I calculated the maximum shift of a host atom and gap between filled and empty levels of 16 point defects in crystals that contain sulfur with GFN1-xTB. The program used was tblite. The results are collected in the table.

| crystal | crystal structure | defect | max. shift of a host atom (Å) | gap between filled and empty levels (eV) |
|---|---|---|---|---|
| W2SeS3 | Pmm2 | S-on-Se antisite, cell of 24 atoms | 0.0 | 1.6 |
| WSeS | – | S vacancy (site 2 of 3), sheet, cell of 26 atoms | 0.1 | 1.3 |
| W2MoS6 | Cm | O interstitial, cell of 28 atoms | 0.8 | 1.2 |
| W3MoSe6S2 | P3m1 | O interstitial, cell of 37 atoms | 1.4 | 0.8 |
| WMoSe2S2 | P-6m2 | S interstitial, cell of 25 atoms | 0.6 | 0.8 |
| MoS2 | R3m | S vacancy (site 1 of 2), +1.5% biaxial strain in the (0001) plane, cell of 35 atoms | 0.2 | 0.8 |
| MoSeS | P6_3mc | S interstitial, +1.5% biaxial strain in the (0001) plane, cell of 25 atoms | 1.1 | 0.6 |
| W4TeS7 | P3m1 | S vacancy (site 7 of 7), cell of 35 atoms | 0.1 | 0.5 |
| W3MoSeS7 | P3m1 | Se interstitial, cell of 49 atoms | 1.3 | 0.4 |
| WMoSe3S | P3m1 | Se-on-W antisite, cell of 24 atoms | 0.1 | 0.3 |
| W4SeS7 | Cm | S vacancy (site 5 of 7), cell of 23 atoms | 0.1 | 0.3 |
| WMoS4 | P-6m2 | S vacancy (next to 3 W), +2.25% biaxial strain in the (0001) plane, cell of 23 atoms | 0.1 | 0.2 |
| Zr3PtS8 | R-3m | Pt-on-Zr antisite, cell of 24 atoms | 0.1 | 0.2 |
| W4Se3S5 | Pm | W interstitial, cell of 25 atoms | 1.1 | 0.0 |
| WS2 | P6_3/mmc | H interstitial, cell of 25 atoms | 0.2 | 0.0 |
| W2Mo2Se5S3 | P3m1 | Se-on-W antisite (next to 3 S and 3 Se), cell of 36 atoms | 0.2 | 0.0 |

Knowing the maximum shift of a host atom of a crystal in this table does not help much to guess its gap between filled and empty levels.